Table of density of states near the Fermi level and lattice parameter c for crystals of the WC type

For 9 crystals of the WC type, we calculated the density of states near the Fermi level and lattice parameter c with PBEsol, using the unnamed code. The results are collected in the table.

| crystal | DOS within 0.2 eV of the Fermi level (states/eV per atom) | c (Å) |
|---|---|---|
| CuRu | 1.2 | 4.298 |
| NbRu | 1.1 | 4.384 |
| PtTe | 0.6 | 3.151 |
| InPd | 0.4 | 4.139 |
| GeS | 0.3 | 3.502 |
| SiC | 0.3 | 2.556 |
| TiSe | 0.2 | 3.357 |
| InN | 0.2 | 2.910 |
| NbN | 0.1 | 2.857 |

The density of states near the Fermi level ranges from 0.1 states/eV per atom for NbN to 1.2 states/eV per atom for CuRu. On the whole, the lattice parameter c rises with the density of states near the Fermi level: where the density of states near the Fermi level is higher, the lattice parameter c is mostly larger too. One exception is PtTe, whose density of states near the Fermi level of 0.6 states/eV per atom is higher than the 0.3 states/eV per atom of GeS, whilst its lattice parameter c, 3.151 Å, is smaller than 3.502 Å.